We calculate the minimum direct gaps of 11 crystals of space group P4/mmm with PBEsol in FLEUR and collect the values in the table below. A relaxation with r2SCAN provides the crystal structures used here. We obtain the mean atomic mass from the formula, not from the calculations.

| crystal | minimum direct gap (eV) | mean atomic mass (u) |
|---|---|---|
| BaSrHf2O6 | 3.8 | 68 |
| K2PtCl4 | 1.8 | 59 |
| Ca2ScNbO6 | 1.4 | 31 |
| Pb2SeS | 0.2 | 131 |
| Sr2HfTiO6 | 2.0 | 50 |
| LiLaTi2O6 | 2.2 | 34 |
| Sr2ScNbO6 | 0.9 | 41 |
| Sr2ZrTiO6 | 2.1 | 41 |
| HfSnPb2O6 | 2.4 | 81 |
| Ba2ScNbO6 | 0.7 | 51 |
| Sr2TiSnO6 | 2.3 | 44 |

The minimum direct gap ranges from 0.2 eV for Pb2SeS to 3.8 eV for BaSrHf2O6. The table reveals no clear link between the minimum direct gap and the mean atomic mass. The minimum direct gap decreases steadily along Ca2ScNbO6 1.4 eV, Sr2ScNbO6 0.9 eV, Ba2ScNbO6 0.7 eV, where only one element moves down its group. Crystals that contain hafnium (3 of them) reach a mean minimum direct gap of 2.7 eV, against 1.4 eV for the rest.